We calculated the minimum direct gap and electron affinity for 9 films with (010) faces and collected the results in the table below. The method was MS2, and the program was VASP. The structures used here came from an earlier relaxation with PBE.

| crystal | crystal structure | film | minimum direct gap (eV) | electron affinity (eV) |
|---|---|---|---|---|
| SiGeO4(010) | P2_12_12 | 4.7 Å | 4.111 | 3.866 |
| AlGaIn2As4(010) | Cm | 10.5 Å | 1.138 | 4.144 |
| Ge2TeS(010) | Cm | 6.0 Å | 1.099 | 4.279 |
| In3AsP2(010) | Imm2 | 12.8 Å | 1.029 | 4.174 |
| TeO2(010) | P2_12_12_1 | 10.2 Å | 3.107 | 2.953 |
| MgZnCd2Te4(010) | Cm | 11.5 Å | 1.854 | 3.693 |
| BiSeCl(010) | Pnma | 8.3 Å | 2.308 | 3.828 |
| Al2GaSbAs2(010) | – | 12 Å, Sb at the surface | 1.238 | 4.029 |
| Al2GaAs2P(010) | – | 12 Å, P at the surface | 1.896 | 4.145 |

The minimum direct gap was largest for SiGeO4(010) at 4.111 eV and smallest for In3AsP2(010) at 1.029 eV. Next we compared the electron affinity with the minimum direct gap. Crystals with a larger electron affinity mostly had a smaller minimum direct gap, though not in every case.

Not all crystals followed this. Compared with MgZnCd2Te4(010), SiGeO4(010) had a larger electron affinity, 3.866 eV against 3.693 eV, and still a larger minimum direct gap, 4.111 eV against 1.854 eV. The tendency did not hold for Al2GaAs2P(010) and Al2GaSbAs2(010) either. Although Al2GaAs2P(010) had a larger electron affinity (4.145 eV, compared with 4.029 eV for Al2GaSbAs2(010)), its minimum direct gap (1.896 eV) was larger than that of Al2GaSbAs2(010) (1.238 eV). Among the crystals, 4 contain arsenic. Their mean minimum direct gap was 1.325 eV, while the others had a mean minimum direct gap of 2.496 eV. The electron affinity alone did not fix the minimum direct gap. For example, SiGeO4(010) (3.866 eV) and BiSeCl(010) (3.828 eV) were very close in electron affinity, but their minimum direct gap values, 4.111 eV and 2.308 eV, were clearly apart.